# Crystals of space group Fd-3m: entropy at 298 K, elastic constant C11, linear thermal expansion coefficient at 300 K and Grüneisen parameter

In the following table I have gathered the entropy at 298 K, elastic constant C11, linear thermal expansion coefficient at 300 K and Grüneisen parameter of 6 crystals of space group Fd-3m, which were obtained from r2SCAN calculations carried out in VASP 6.6.1.

| crystal | entropy at 298 K (J/(K·mol of atoms)) | C11 (GPa) | linear thermal expansion at 300 K (×10⁻⁶/K) | Grüneisen parameter at 300 K |
|---|---|---|---|---|
| TiS2 | 26.0 | 86.9 | 16.0 | 1.39 |
| ZrS2 | 28.4 | 72.6 | 10.0 | 0.85 |
| SnS2 | 29.0 | 71.9 | 9.0 | 0.77 |
| HfS2 | 29.6 | 81.4 | 8.9 | 0.81 |
| NbW | 31.8 | 392.6 | 5.5 | 1.71 |
| TaW | 35.1 | 385.3 | 5.3 | 1.71 |

In most cases, the crystals with a higher elastic constant C11 are also the ones whose Grüneisen parameter is larger, so the two properties tend to rise together. One exception can be seen when comparing HfS2 with ZrS2. Although HfS2 has the higher elastic constant C11 (81.4 GPa against 72.6 GPa), its Grüneisen parameter of 0.81 is smaller than that of ZrS2, which is 0.85. The two ends of the range of elastic constant C11 are NbW, with the highest elastic constant C11 of 392.6 GPa, and SnS2, with the lowest elastic constant C11 of 71.9 GPa. The series TiS2 86.9 GPa, ZrS2 72.6 GPa, HfS2 81.4 GPa shows no steady trend in elastic constant C11 as one element is replaced by the next one down its group.